## Films with (11-20) faces: minimum direct gap and electron affinity

We use GPAW to calculate, with LDA, the minimum direct gap and electron affinity of 7 films with (11-20) faces. The table collects the results. The structures come from an earlier relaxation with HSE06.

```json
[
  {"crystal": "Zn2BeTeSe2(11-20)", "crystal structure": "P3m1", "film": "9.9 Å", "minimum direct gap (eV)": 1.742, "electron affinity (eV)": 4.031},
  {"crystal": "ZnAlSbTe(11-20)", "crystal structure": "R3m", "film": "6.5 Å", "minimum direct gap (eV)": 0.744, "electron affinity (eV)": 4.591},
  {"crystal": "RbGaSbH(11-20)", "crystal structure": "P3m1", "film": "10.9 Å", "minimum direct gap (eV)": 1.638, "electron affinity (eV)": 2.778},
  {"crystal": "SrGeTeO6(11-20)", "crystal structure": "P312", "film": "7.6 Å", "minimum direct gap (eV)": 1.684, "electron affinity (eV)": 5.290},
  {"crystal": "MgS(11-20)", "crystal structure": "wurtzite", "film": "18.1 Å", "minimum direct gap (eV)": 3.157, "electron affinity (eV)": 3.564},
  {"crystal": "ZnAlPS(11-20)", "crystal structure": "R3m", "film": "13.4 Å", "minimum direct gap (eV)": 1.995, "electron affinity (eV)": 4.186},
  {"crystal": "AlBPN(11-20)", "crystal structure": "P3m1", "film": "9.5 Å", "minimum direct gap (eV)": 1.633, "electron affinity (eV)": 3.631}
]
```

MgS(11-20) has the largest minimum direct gap in the table, 3.157 eV, and ZnAlSbTe(11-20) has the smallest minimum direct gap, 0.744 eV. We see no clear link between the electron affinity and the minimum direct gap here. If we take the 3 crystals that contain tellurium, their minimum direct gap averages 1.390 eV. The rest average 2.106 eV. For MgS(11-20) and AlBPN(11-20), the electron affinity is almost equal at 3.564 eV and 3.631 eV, whereas the minimum direct gap comes to 3.157 eV and 1.633 eV.